## Results: maximum atomic spin moments for crystals of three elements

I ran RPBE calculations in SIESTA 5.4.2 for 17 crystals of three elements and collected their maximum atomic spin moments in the table below. I did not relax the structures with the method used for these numbers. They were relaxed with PBE first. The mean atomic mass needs no calculation beyond the formula itself.

```
crystal          structure  max. spin moment of an atom (μB)  mean atomic mass (u)
K2ReI6               Fm-3m                             2.281                 114.0
MnFePt                Fmm2                             2.690                 102.0
ScMn6Sn6            P6/mmm                             2.372                  83.6
YMnAs2              P4/nmm                             2.072                  73.4
RuPbO3    cubic perovskite                             1.288                  71.3
MnFeNi                Fmm2                             2.175                  56.5
LuFeO3              P6_3cm                             3.759                  55.8
SrRuO3                Imma                             1.301                  47.3
SrRuO3              I4/mcm                             1.304                  47.3
TiInO3                 R3c                             0.591                  42.1
Cr3WO8                  Pm                             2.601                  39.0
Cr3MoO8                 Pm                             2.507                  31.7
Ni3O2F4             Pmn2_1                             1.281                  31.6
MnCrO3                 R-3                             3.518                  31.0
ScMnO3                R-3c                             3.676                  29.6
V3O2F4              Pmn2_1                             2.241                  29.0
Li3FeN2               Ibam                             0.830                  17.4
```

Of all entries, LuFeO3 comes out with the largest maximum atomic spin moment (3.759 μB). The smallest maximum atomic spin moment is that of TiInO3, at 0.591 μB. There is no clear tendency linking maximum atomic spin moment and mean atomic mass among these entries. The 3 crystals that contain ruthenium have a mean maximum atomic spin moment of 1.298 μB, the others one of 2.328 μB. Similar maximum atomic spin moment does not mean similar mean atomic mass here: K2ReI6 (2.281 μB, 114.0 u) and V3O2F4 (2.241 μB, 29.0 u).